For 9 crystals that contain niobium, the minimum direct gaps were calculated with PW91, using GPAW, and are given below. Structural relaxation had been done beforehand with PBEsol. The column of mean atomic mass was derived from the formulas alone.

```
crystal     structure  minimum direct gap (eV)  mean atomic mass (u)
Li2NbVO6           R3                     2.92                  25.4
Li2NbAsO6          R3                     3.08                  27.8
Li2NbSbO6          R3                     3.10                  32.5
NaNbO3            R3c                     2.75                  32.8
NbAsO4           Cmmm                     0.61                  38.6
K4NbBiCl12       R-3m                     0.70                  49.1
TaNbO5           I4mm                     1.34                  50.6
CsLaNb2O7      P4/mmm                     1.85                  51.8
Ta3NbO10         P4mm                     1.33                  56.8
```

No crystal in the table had a minimum direct gap above that of Li2NbSbO6, which was 3.10 eV, or below that of NbAsO4, which was 0.61 eV. Crystals with a higher mean atomic mass mostly had a smaller minimum direct gap. CsLaNb2O7 and NbAsO4 went against this. With a mean atomic mass of 51.8 u, CsLaNb2O7 exceeded NbAsO4, at 38.6 u, yet the minimum direct gap of CsLaNb2O7 was 1.85 eV and thus larger than the 0.61 eV of NbAsO4. Of the crystals in the table, 3 contain lithium. Their minimum direct gap averaged 3.03 eV, whereas the others averaged 1.43 eV.